Formation energy, elastic constant C12, elastic constant C13 and elastic constant C44 of crystals that contain indium

Here are 12 crystals that contain indium, each with its formation energy, elastic constant C12, elastic constant C13 and elastic constant C44. The numbers come from calculations with optB88-vdW, run in CP2K.

| crystal | formation energy (eV/atom) | C12 (GPa) | C13 (GPa) | C44 (GPa) |
|---|---|---|---|---|
| GaInSe2 (P-6m2) | -0.55 | 20.9 | 10.62 | 9 |
| GaInS2 (P-6m2) | -0.73 | 25.4 | 11.00 | 10 |
| GaInSe2 (R3m) | -0.53 | 22.1 | 12.91 | 10 |
| InSe (P-6m2) | -0.53 | 20.7 | 13.17 | 9 |
| InSe (R3m) | -0.53 | 19.2 | 13.77 | 9 |
| AlGaInSb3 (P3m1) | -0.17 | 26.3 | 21.32 | 22 |
| LiInSe2 (P-4m2) | -0.90 | 16.0 | 27.28 | 19 |
| AlGaInAs3 (P3m1) | -0.36 | 35.6 | 27.80 | 29 |
| InBSb2 (R3m) | 0.44 | 33.1 | 32.44 | 23 |
| AlIn2Sb2As (I-4m2) | -0.19 | 20.4 | 33.10 | 30 |
| InAlN2 (P3m1) | -0.77 | 98.1 | 83.68 | 62 |
| ScInN2 (P3m1) | -0.95 | 114.1 | 96.12 | 46 |

On average, the elastic constant C44 is 11 GPa for the 5 crystals that contain selenium. For the rest, it is 32 GPa. There is a clear tendency here. The elastic constant C44 is usually higher when the elastic constant C13 is higher. Compare InSe (R3m) with GaInS2. The elastic constant C13 is 13.77 GPa for InSe (R3m) and 11.00 GPa for GaInS2. The elastic constant C44 is 9 GPa for InSe (R3m) and 10 GPa for GaInS2. So InSe (R3m) has the higher elastic constant C13 but the lower elastic constant C44.